The effective hole mass and minimum direct gap of 14 crystals of three elements were calculated with r2SCAN+rVV10 in VASP, and the results are collected in the following table. Prior to these calculations, all structures were relaxed with rev-vdW-DF2.

| crystal | structure | hole mass (mₑ) | minimum direct gap (eV) |
|---|---|---|---|
| BaGeF4 | P4/nmm | 1.94 | 4.338 |
| MgSnO2 | P4mm | 1.68 | 2.420 |
| GePbO2 | P4/nmm | 1.36 | 1.867 |
| Al2PN | P-6m2 | 1.31 | 1.277 |
| BaGeBr4 | P4/nmm | 1.07 | 2.653 |
| CdPb3O4 | P4mm | 0.88 | 1.905 |
| GeSn3Se8 | P2/m | 0.63 | 0.561 |
| HfPtS4 | P2/m | 0.60 | 1.144 |
| CdPbTe2 | P-3m1 | 0.51 | 0.400 |
| Ba2Bi2Se5 | P-3m1 | 0.51 | 0.710 |
| Cd2Bi2Se5 | P-3m1 | 0.41 | 0.642 |
| Ca2Bi2Se5 | P-3m1 | 0.40 | 1.102 |
| Pb2Bi2Se5 | P-3m1 | 0.20 | 0.632 |
| Ge3SnSe4 | P2_1/m | 0.15 | 0.717 |

Among these crystals, BaGeF4 has the largest effective hole mass (1.94 mₑ) and Ge3SnSe4 the smallest effective hole mass (0.15 mₑ). A larger minimum direct gap is, for most entries, accompanied by a larger effective hole mass.

The trend does not hold for Ca2Bi2Se5 and GeSn3Se8. Although the minimum direct gap of Ca2Bi2Se5, 1.102 eV, is larger than that of GeSn3Se8, 0.561 eV, the effective hole mass of Ca2Bi2Se5 (0.40 mₑ) is smaller than that of GeSn3Se8 (0.63 mₑ). For the crystals that contain selenium, 6 in number, the effective hole mass averages 0.38 mₑ. The others average 1.17 mₑ.